Using VASP 6.6.1 and r2SCAN, we calculated the in-plane Young's modulus, minimum direct gap and effective electron mass of 14 single layers, and the table that follows lists them for each crystal.

```
crystal   in-plane Young's modulus (N/m)  minimum direct gap (eV)  electron mass (mₑ)
Mg2IBr3                             23.5                    4.229                0.33
CsF                                 24.1                    5.336                0.86
PbS                                 52.6                    2.119                0.17
SbI3                                13.6                    2.560                0.47
GaInS2                              70.8                    2.451                0.23
HfS2                                85.7                    2.444                0.46
TiSeS                               63.7                    0.904                1.61
BiI3                                12.1                    3.055                0.48
Ge2Bi2S5                           138.3                    0.989                0.17
PdS2                                66.4                    1.863                0.73
PbI2                                14.6                    3.280                0.29
Mg2Br3Cl                            25.4                    4.294                0.37
MgH2O2                              73.9                    4.047                0.77
RbF                                 30.5                    5.621                0.85
```

The minimum direct gap and the effective electron mass do not appear to be related in any clear way for these crystals.